The values of elastic constant C33, Young's modulus, elastic constant C12 and Debye temperature in this table are calculated, not measured. They come from MACE-MPA-0 runs in MACE 0.3.16 for 8 crystals that contain antimony.

| crystal | C33 (GPa) | Young's modulus (GPa) | C12 (GPa) | elastic Debye temperature (K) |
|---|---|---|---|---|
| AlSb (NiAs type) | 58.31 | 44.4 | 42.43 | 206.7 |
| Zn4Bi3Sb (P-6m2) | 67.24 | 25.1 | 45.71 | 118.4 |
| In8Sb3As3P2 (P3m1) | 90.53 | 51.8 | 38.99 | 205.2 |
| AlGa2InSb4 (R3m) | 91.20 | 59.1 | 31.05 | 223.4 |
| Ga5SbP4 (I-4) | 118.85 | 106.6 | 46.46 | 363.7 |
| Ba2TaSbO6 (P4/mmm) | 167.41 | 140.2 | 62.06 | 366.2 |
| Ba2NbSbO6 (P4/mmm) | 170.56 | 141.2 | 61.22 | 395.2 |
| Ni2SbAs (P-6m2) | 183.88 | 129.9 | 104.58 | 325.9 |

Ba2NbSbO6 has the highest Debye temperature in the table, at 395.2 K. Zn4Bi3Sb has the lowest, at 118.4 K. A higher Young's modulus usually goes with a higher Debye temperature here. This is a tendency, not a strict rule. In8Sb3As3P2 and AlSb do not fit the tendency. The Young's modulus is 51.8 GPa for In8Sb3As3P2 and 44.4 GPa for AlSb. The Debye temperature is 205.2 K for In8Sb3As3P2 and 206.7 K for AlSb, so the Debye temperature of In8Sb3As3P2 is lower.